### Band gaps of crystals of space group R-3

Below are calculated values of the band gaps for 13 crystals of space group R-3, obtained with rSCAN in VASP. The crystal structures had been relaxed beforehand with PBEsol. The mean atomic mass listed in the table is taken from the formula rather than from the calculations.

| crystal | mean atomic mass (u) | band gap (eV) |
|---|---|---|
| C | 12 | 3.60 |
| Al3GaO6 | 25 | 5.66 |
| Li2TaNbO6 | 38 | 3.29 |
| VInO3 | 43 | 2.61 |
| ZnSnO3 | 46 | 2.15 |
| La2AlGaO6 | 47 | 4.88 |
| Ge | 73 | 0.00 |
| AgBiO3 | 73 | 0.00 |
| BaBiO3 | 79 | 0.25 |
| SnPb6S7 | 113 | 0.31 |
| Sn | 119 | 0.00 |
| SnPb6Se7 | 137 | 0.30 |
| SnPb6Te7 | 161 | 0.78 |

Going down the group in the series SnPb6S7 0.31 eV, SnPb6Se7 0.30 eV, SnPb6Te7 0.78 eV, the band gap does not change in one direction throughout. The band gap tends to run against the mean atomic mass, being smaller for most crystals whose mean atomic mass is higher. SnPb6Te7 and Ge go against this tendency: with a mean atomic mass of 161 u, SnPb6Te7 exceeds Ge (73 u) in this respect, yet its band gap, 0.78 eV, is larger than that of Ge, 0.00 eV. SnPb6Se7 and AgBiO3 also go against the tendency: SnPb6Se7 has the higher mean atomic mass (137 u against 73 u), yet its band gap is larger than that of AgBiO3 (0.30 eV against 0.00 eV). Averaged over the 7 crystals that contain oxygen, the band gap is 2.69 eV, whereas the remaining crystals average 0.83 eV.